### Young's modulus, transverse speed of sound, minimum optical phonon frequency and longitudinal speed of sound of crystals of space group C2/m

The table gives calculated Young's modulus, transverse speed of sound, minimum optical phonon frequency and longitudinal speed of sound for 15 crystals of space group C2/m. The calculations were done in MACE 0.3.16 at the MACE-MPA-0 level.

| crystal | Young's modulus (GPa) | transverse speed of sound (km/s) | min. optical phonon at Γ (cm⁻¹) | longitudinal speed of sound (km/s) |
|---|---|---|---|---|
| In3Ag5O4 | 18 | 1.0 | -51.4 | 2.498 |
| CsYNi4As4 | 56 | 1.9 | 34.4 | 3.499 |
| NiCu6 | 138 | 2.4 | 104.5 | 4.844 |
| Sr2HfTaO6 | 131 | 2.5 | 48.9 | 5.372 |
| Nb2Mo4N3 | 193 | 2.8 | 82.1 | 6.400 |
| LaMg2TaO6 | 123 | 2.9 | -131.7 | 5.806 |
| Hf4Al6CuAu | 211 | 3.0 | 65.9 | 5.288 |
| Hf4VCr2N7 | 260 | 3.0 | 100.1 | 5.705 |
| TaMo7 | 298 | 3.2 | 146.3 | 6.443 |
| ZrHf5N6 | 334 | 3.2 | 84.4 | 5.956 |
| Li4ZnGeO4 | 96 | 3.3 | -185.4 | 5.808 |
| ScGaIn4N6 | 218 | 3.4 | 28.2 | 6.142 |
| Nb2V4N3 | 233 | 3.6 | 115.3 | 7.450 |
| HfTi2RuO8 | 219 | 3.7 | -134.3 | 7.151 |
| Zr5VN6 | 312 | 4.2 | 83.9 | 7.564 |

Of all the crystals in the table, ZrHf5N6 has the highest Young's modulus (334 GPa) and In3Ag5O4 the lowest (18 GPa). Most of the time, the crystals whose Young's modulus is higher are also the ones whose longitudinal speed of sound is higher. One case that goes against this is Hf4VCr2N7 compared with Nb2Mo4N3. With a Young's modulus of 260 GPa against 193 GPa, Hf4VCr2N7 has the higher Young's modulus, but its longitudinal speed of sound of 5.705 km/s is lower than the 6.400 km/s of Nb2Mo4N3. Likewise, for Hf4Al6CuAu and Li4ZnGeO4 the Young's modulus is higher for Hf4Al6CuAu (211 GPa against 96 GPa), but the longitudinal speed of sound does not go along with it: 5.288 km/s for Hf4Al6CuAu is lower than 5.808 km/s for Li4ZnGeO4. We split the table into the 6 crystals that contain nitrogen and the others. The mean Young's modulus is 258 GPa for the first group and 143 GPa for the second. Negative entries in this phonon table are imaginary frequencies written with a minus sign. They show that the structure isn't stable as it is.